## Maximum atomic spin moment, distance to the site's neighbours and density of states near the Fermi level in point defects in crystals that contain manganese

The following table gives maximum atomic spin moment, distance to the site's neighbours and density of states near the Fermi level for 13 point defects in crystals that contain manganese. Each value is a calculated one. The method is PBE, and the program is VASP.

```json
[
  {"crystal": "MnCu2SnS4", "crystal structure": "I-42m", "defect": "25% Mg", "max. spin moment of an atom (μB)": 4.023, "mean distance to neighbours (Å)": 2.4622, "DOS within 0.4 eV of the Fermi level (states/eV per atom)": 0.218},
  {"crystal": "MnGa4", "crystal structure": "Im-3m", "defect": "Mo-doped, cell of 30 atoms", "max. spin moment of an atom (μB)": 1.167, "mean distance to neighbours (Å)": 2.5156, "DOS within 0.4 eV of the Fermi level (states/eV per atom)": 0.326},
  {"crystal": "Mn2ZnSe4", "crystal structure": "I4_1/amd", "defect": "Mg-doped, cell of 28 atoms", "max. spin moment of an atom (μB)": 3.801, "mean distance to neighbours (Å)": 2.5610, "DOS within 0.4 eV of the Fermi level (states/eV per atom)": 0.438},
  {"crystal": "MnCo2Ge", "crystal structure": "Heusler", "defect": "12.5% Ni", "max. spin moment of an atom (μB)": 3.156, "mean distance to neighbours (Å)": 2.5020, "DOS within 0.4 eV of the Fermi level (states/eV per atom)": 0.448},
  {"crystal": "MnZn", "crystal structure": "CsCl type", "defect": "Cd-doped, cell of 32 atoms", "max. spin moment of an atom (μB)": 3.398, "mean distance to neighbours (Å)": 2.7176, "DOS within 0.4 eV of the Fermi level (states/eV per atom)": 0.609},
  {"crystal": "MnTe2", "crystal structure": "Pa-3", "defect": "12.5% Bi", "max. spin moment of an atom (μB)": 3.587, "mean distance to neighbours (Å)": 2.8825, "DOS within 0.4 eV of the Fermi level (states/eV per atom)": 0.662},
  {"crystal": "CsMn2P2", "crystal structure": "I4/mmm", "defect": "10% Cu", "max. spin moment of an atom (μB)": 2.214, "mean distance to neighbours (Å)": 2.3622, "DOS within 0.4 eV of the Fermi level (states/eV per atom)": 0.689},
  {"crystal": "KMnP", "crystal structure": "P4/nmm", "defect": "12.5% Rb, −1.5% biaxial strain in the (001) plane", "max. spin moment of an atom (μB)": 1.726, "mean distance to neighbours (Å)": 3.3807, "DOS within 0.4 eV of the Fermi level (states/eV per atom)": 0.690},
  {"crystal": "MnNiP", "crystal structure": "P-62m", "defect": "Se-doped, cell of 27 atoms", "max. spin moment of an atom (μB)": 2.563, "mean distance to neighbours (Å)": 2.5059, "DOS within 0.4 eV of the Fermi level (states/eV per atom)": 0.698},
  {"crystal": "CaMnSi", "crystal structure": "P4/nmm", "defect": "Ga-doped, cell of 24 atoms", "max. spin moment of an atom (μB)": 2.292, "mean distance to neighbours (Å)": 2.5068, "DOS within 0.4 eV of the Fermi level (states/eV per atom)": 0.750},
  {"crystal": "Mn5Si3", "crystal structure": "P6_3/mcm", "defect": "5% Co", "max. spin moment of an atom (μB)": 2.769, "mean distance to neighbours (Å)": 2.4020, "DOS within 0.4 eV of the Fermi level (states/eV per atom)": 0.909},
  {"crystal": "Mn3Co3Si2", "crystal structure": "R-3m", "defect": "16.7% Cu", "max. spin moment of an atom (μB)": 2.864, "mean distance to neighbours (Å)": 2.4649, "DOS within 0.4 eV of the Fermi level (states/eV per atom)": 0.998},
  {"crystal": "Mn2Co3Ni3", "crystal structure": "P-4m2", "defect": "16.7% Zn", "max. spin moment of an atom (μB)": 3.034, "mean distance to neighbours (Å)": 2.5440, "DOS within 0.4 eV of the Fermi level (states/eV per atom)": 1.256}
]
```

In this set, the distance to the site's neighbours does not follow the density of states near the Fermi level in any clear way.